Calculations with PBEsol in VASP supplied the density of states near the Fermi level and formation energy for the 10 crystals of four elements listed here. Unlike the other columns, the mean atomic mass was not calculated but derived from each formula.

| crystal | structure | mean atomic mass (u) | DOS within 0.2 eV of the Fermi level (states/eV per atom) | formation energy (eV/atom) |
|---|---|---|---|---|
| Hf2ZnCuSi4 | P-4m2 | 74.78 | 0.146 | -0.532 |
| AlInIr4B4 | C2/m | 95.39 | 0.163 | -0.311 |
| Ba2Cu2SbP | P-6m2 | 92.41 | 0.222 | -0.679 |
| PdPt2RuGe4 | Pm | 111.02 | 0.251 | -0.478 |
| HfNbCrN3 | P3m1 | 60.90 | 0.360 | -1.244 |
| LiAl2CuPd4 | R-3m | 68.77 | 0.412 | -0.722 |
| ZnNiCuAu | F-43m | 96.15 | 0.443 | -0.073 |
| CaZnNiP2 | I-4m2 | 45.22 | 0.453 | -0.651 |
| Ti2Al3RhRu4 | P4mm | 68.39 | 0.475 | -0.790 |
| TiCu2AgW | I4mm | 93.33 | 0.860 | 0.210 |

Among these crystals, TiCu2AgW has the highest formation energy, at 0.210 eV/atom, and HfNbCrN3 the lowest, at -1.244 eV/atom. Broadly speaking, formation energy and mean atomic mass increase together in this table.

The tendency does not hold everywhere. For TiCu2AgW, the formation energy is 0.210 eV/atom, above the -0.478 eV/atom of PdPt2RuGe4, but the mean atomic mass of TiCu2AgW, 93.33 u, is lower than that of PdPt2RuGe4, 111.02 u. A further departure from the trend concerns CaZnNiP2 and LiAl2CuPd4. Although the formation energy of CaZnNiP2 is higher, at -0.651 eV/atom compared with -0.722 eV/atom, its mean atomic mass is lower, with 45.22 u against 68.77 u for LiAl2CuPd4.

Whether all of these crystals can be prepared is not something these calculations can settle, and several of them have so far existed only in theory.